The table below lists the maximum zone-centre phonon frequency without LO shift and density of 13 crystals that contain sulfur, calculated with vdW-DF-C09 in SIESTA.

| crystal | max. phonon at Γ, no LO shift (cm⁻¹) | density (g/cm³) |
|---|---|---|
| Ca2SO (P4/mmm) | 372.15 | 2.874 |
| ZnS (P6_3mc) | 343.60 | 4.093 |
| TiS (NiAs type) | 359.46 | 4.572 |
| In2SeS (P-6m2) | 280.71 | 5.092 |
| Sn2Se3S (Fmm2) | 326.12 | 5.594 |
| Sn3Se2S (P-3m1) | 204.54 | 5.729 |
| Cs2HgS (Heusler) | 120.15 | 6.078 |
| ReSnS4 (P-6m2) | 393.93 | 6.189 |
| CdHgTeS (P3m1) | 265.55 | 6.553 |
| HfPtS4 (P2/m) | 350.76 | 7.072 |
| Pb2Se3S (Fmm2) | 337.91 | 7.225 |
| CdPbSeS (R3m) | 209.41 | 7.363 |
| TaSO (Cmmm) | 636.75 | 8.382 |

The maximum zone-centre phonon frequency without LO shift ranges from 120.15 cm⁻¹ for Cs2HgS to 636.75 cm⁻¹ for TaSO. Sorting the entries by density gives no recognizable pattern in the maximum zone-centre phonon frequency without LO shift.